## Crystals of four elements and their mean nearest-neighbour distance and maximum zone-centre phonon frequency without LO shift

The mean nearest-neighbour distance and maximum zone-centre phonon frequency without LO shift were calculated for 12 crystals of four elements. The method is SevenNet-0. The program is SevenNet.

| crystal | structure | mean nearest-neighbour distance (Å) | max. phonon at Γ, no LO shift (cm⁻¹) |
|---|---|---|---|
| TaCrCN | Pmm2 | 2.1257 | 575.19 |
| NdY2ClO4 | P4/mmm | 2.3903 | 519.72 |
| BaSr2Hf3O9 | P-3m1 | 2.2401 | 795.34 |
| Hf2Ti3NbN6 | Cm | 2.1522 | 569.86 |
| Sc3NiBC3 | Cm | 1.8844 | 1046.19 |
| SrZr2PbO6 | P4mm | 2.1743 | 746.43 |
| TiTaNbCo9 | Amm2 | 2.5404 | 242.23 |
| CoNiIrSi6 | P3m1 | 2.3297 | 378.42 |
| Al2GaInO6 | P-6m2 | 1.9907 | 813.03 |
| Sr3ZrRuO7 | I4mm | 2.1663 | 635.18 |
| SrSn2PbO6 | I-42m | 2.1951 | 713.89 |
| ZrHfTiN3 | I4mm | 2.1946 | 566.04 |

The maximum zone-centre phonon frequency without LO shift and the mean nearest-neighbour distance tend to move in opposite directions. A higher maximum zone-centre phonon frequency without LO shift mostly goes with a smaller mean nearest-neighbour distance. BaSr2Hf3O9 is an exception. Its maximum zone-centre phonon frequency without LO shift is higher than that of Hf2Ti3NbN6 (795.34 cm⁻¹ against 569.86 cm⁻¹). But its mean nearest-neighbour distance is larger: 2.2401 Å against 2.1522 Å. SrZr2PbO6 and TaCrCN are another exception. SrZr2PbO6 has the higher maximum zone-centre phonon frequency without LO shift (746.43 cm⁻¹ against 575.19 cm⁻¹), but its mean nearest-neighbour distance is larger: 2.1743 Å against 2.1257 Å. The largest value of the mean nearest-neighbour distance is 2.5404 Å, for TiTaNbCo9. The smallest is 1.8844 Å, for Sc3NiBC3.